## Values of effective hole mass and band gap in a set of crystals of space group C2/m

The table lists the effective hole mass and band gap of 9 crystals of space group C2/m, calculated with GLLB-SC in GPAW. All calculations used structures relaxed beforehand with PBE.

| crystal | hole mass (mₑ) | band gap (eV) |
|---|---|---|
| Sc2Si2O7 | 3.202 | 7.87 |
| Al2O3 | 5.706 | 7.81 |
| Ti3Bi4O12 | 1.774 | 3.84 |
| Sc3InN4 | 0.701 | 2.58 |
| Sc2GaN3 | 0.660 | 2.43 |
| GePbI4 | 0.773 | 2.19 |
| Mg3SnPb2Se6 | 0.307 | 1.35 |
| Mg3Sn2PbSe6 | 0.300 | 1.18 |
| SiGe | 0.148 | 0.90 |

Values of effective hole mass range from 0.148 mₑ for SiGe to 5.706 mₑ for Al2O3. Across the table, a larger effective hole mass and a larger band gap generally occur together. Compared with Sc2Si2O7, Al2O3 has a larger effective hole mass (5.706 mₑ versus 3.202 mₑ) and yet a smaller band gap (7.81 eV versus 7.87 eV). The 3 crystals that contain oxygen have a mean effective hole mass of 3.561 mₑ, the others one of 0.481 mₑ.